For 8 crystals of 5 elements I have computed the band gap and mean nearest-neighbour distance with PBEsol, using VASP. The results are collected in the table below. The mean atomic mass in the table is not a result of the calculations. It follows directly from the chemical formula. Band gaps calculated with PBEsol are usually smaller than measured ones.

| crystal | band gap (eV) | mean atomic mass (u) | mean nearest-neighbour distance (Å) |
|---|---|---|---|
| Cs2NaLiH4O4 (Cm) | 2.8 | 30.31 | 1.47 |
| HfSi2Ge2Sn3O16 (Pmm2) | 1.7 | 41.33 | 1.86 |
| Mg2ZnSi2GeP6 (Cm) | 0.0 | 35.72 | 2.28 |
| TiSn3Te2Se2S4 (C2/m) | 0.0 | 78.78 | 2.58 |
| TiSn3Te2Se2S4 (Cm) | 0.0 | 78.78 | 2.57 |
| Al2GaIn3Sb3As3 (Pm) | 0.0 | 88.18 | 2.57 |
| Cd2Hg2TeSe2S (Pm) | 0.0 | 117.95 | 2.62 |
| Zn3CuSiSn3P8 (C2) | 0.0 | 55.73 | 2.33 |

I find that mean atomic mass and mean nearest-neighbour distance tend to rise together: where the mean atomic mass is higher, the mean nearest-neighbour distance is usually larger as well. I note an exception in Al2GaIn3Sb3As3 and TiSn3Te2Se2S4 (C2/m). Although Al2GaIn3Sb3As3 has a higher mean atomic mass (88.18 u) than TiSn3Te2Se2S4 (C2/m) (78.78 u), its mean nearest-neighbour distance of 2.57 Å is smaller than the 2.58 Å found for TiSn3Te2Se2S4 (C2/m). Of the crystals in the table, Cd2Hg2TeSe2S has the largest mean nearest-neighbour distance, 2.62 Å, and Cs2NaLiH4O4 the smallest, 1.47 Å.